### Results for crystals of three elements: Debye temperature and elastic constant C12

The table lists the Debye temperature and elastic constant C12 of 10 crystals of three elements, as calculated with PBEsol in VASP.

\begin{tabular}{lrr}
\hline
crystal & elastic Debye temperature (K) & C12 (GPa) \\
\hline
HfTi3N4 (Pm-3m) & 754.40 & 113.9 \\
Zr2Mo3N5 (P-6m2) & 668.15 & 175.4 \\
Ga4PN3 (P-43m) & 539.16 & 111.2 \\
TaNbRu6 (P4/mmm) & 464.50 & 225.8 \\
Hf3InN4 (Pm-3m) & 454.43 & 118.2 \\
ZnCdO2 (P-4m2) & 278.74 & 78.5 \\
Al2CuSe4 (spinel) & 274.57 & 64.0 \\
WPbO4 (I4\_1/a) & 234.22 & 72.5 \\
In3SbAs2 (P3m1) & 217.44 & 34.8 \\
SnPb4Se5 (I4/mmm) & 212.35 & 57.2 \\
\hline
\end{tabular}

In general, the elastic constant C12 is higher where the Debye temperature is higher. Not all crystals follow this pattern. For HfTi3N4, the Debye temperature is 754.40 K and thus higher than the 464.50 K of TaNbRu6, while the elastic constant C12 of HfTi3N4 (113.9 GPa) is lower than that of TaNbRu6 (225.8 GPa).